## Comparing formation energy, density and volume per atom among crystals that contain hafnium

The following table gives calculated values for the formation energy, density and volume per atom of 17 crystals that contain hafnium. The calculations were carried out in UPET with PET-OMat-S.

| crystal | formation energy (eV/atom) | density (g/cm³) | volume per atom (Å³) |
|---|---|---|---|
| ZrHfCr4N6 (P3m1) | -0.8658 | 7.9 | 9.884 |
| HfSi3Ge2N8 (Cm) | -0.6166 | 6.2 | 9.948 |
| HfTi6N7 (I4/mmm) | -1.7747 | 6.7 | 9.987 |
| HfSiN2 (P-6m2) | -0.4160 | 9.5 | 10.238 |
| Zr2HfTiN4 (P4/mmm) | -1.7706 | 8.4 | 11.482 |
| ZrHf5N6 (P2/m) | -1.8119 | 12.6 | 11.734 |
| HfTaC2 (R-3m) | -0.8736 | 13.5 | 11.808 |
| Hf2CN (R-3m) | -1.4731 | 13.1 | 12.117 |
| HfGe5N8 (I-4) | -0.2449 | 6.3 | 12.358 |
| Hf4SiN3 (P6_3/mmc) | -1.4758 | 12.2 | 13.292 |
| ScHfCo2 (P4/mmm) | -0.4045 | 9.1 | 15.534 |
| HfPd6Si3Ge3 (P-6m2) | -0.3405 | 8.8 | 16.165 |
| Zr2HfTi4NbSi8 (Pmm2) | -0.4875 | 5.6 | 16.234 |
| HfTa3Si4 (Pmm2) | -0.3017 | 10.5 | 16.550 |
| HfSiGe (C2/c) | -0.4470 | 9.0 | 17.084 |
| ZrHfAlPd (F-43m) | -0.2109 | 9.0 | 18.664 |
| MgHf (WC type) | 0.1702 | 7.6 | 22.044 |

In most cases, a crystal whose formation energy is higher also has a volume per atom that is larger. Not every crystal fits this picture. For HfSiN2 the formation energy is -0.4160 eV/atom, which is higher than the -1.4758 eV/atom of Hf4SiN3, but for Hf4SiN3 the volume per atom is 13.292 Å³, and that of HfSiN2, 10.238 Å³, is smaller. The volume per atom ranges from 9.884 Å³ for ZrHfCr4N6 to 22.044 Å³ for MgHf. If we separate the 9 crystals that contain nitrogen from the rest, we find an average volume per atom of 11.227 Å³ for this group and 16.760 Å³ for the remaining crystals.

It should be kept in mind that such calculations cannot show whether every one of these crystals can be made, and some of them exist only on paper.